### Calculated values of effective electron mass, formation energy and mean nearest-neighbour distance for crystals that contain germanium

The effective electron mass, formation energy and mean nearest-neighbour distance of 7 crystals that contain germanium were computed at the PBEsol level with GPAW. The table below gives the results. The mean atomic mass column followed directly from each formula and was not calculated.

| crystal | electron mass (mₑ) | formation energy (eV/atom) | mean nearest-neighbour distance (Å) | mean atomic mass (u) |
|---|---|---|---|---|
| Zr3HfPt4Ge4 (P-43m) | 1.06 | -1.02 | 2.6490 | 126.9 |
| CsGeI2Br (Pmmm) | 0.19 | -1.07 | 3.0850 | 107.8 |
| ZrNiGe (half-Heusler) | 0.65 | -0.85 | 2.5195 | 74.2 |
| Be2SiGeAs4 (I-4) | 0.30 | -0.18 | 2.2842 | 52.3 |
| ZrTiGe2O6 (P4mm) | 0.44 | -2.28 | 1.9462 | 38.0 |
| ZrGeO4 (P-4m2) | 0.26 | -2.40 | 1.9471 | 38.0 |
| Mg3ZnGe2O8 (P-3m1) | 0.32 | -2.11 | 1.8631 | 29.4 |

Of all entries, CsGeI2Br gave the largest mean nearest-neighbour distance (3.0850 Å) and Mg3ZnGe2O8 the smallest (1.8631 Å). Crystals with a higher mean atomic mass mostly had a larger mean nearest-neighbour distance as well. Zr3HfPt4Ge4 and CsGeI2Br went against this tendency. Zr3HfPt4Ge4 had the higher mean atomic mass (126.9 u against 107.8 u), yet its mean nearest-neighbour distance (2.6490 Å) was smaller than that of CsGeI2Br (3.0850 Å).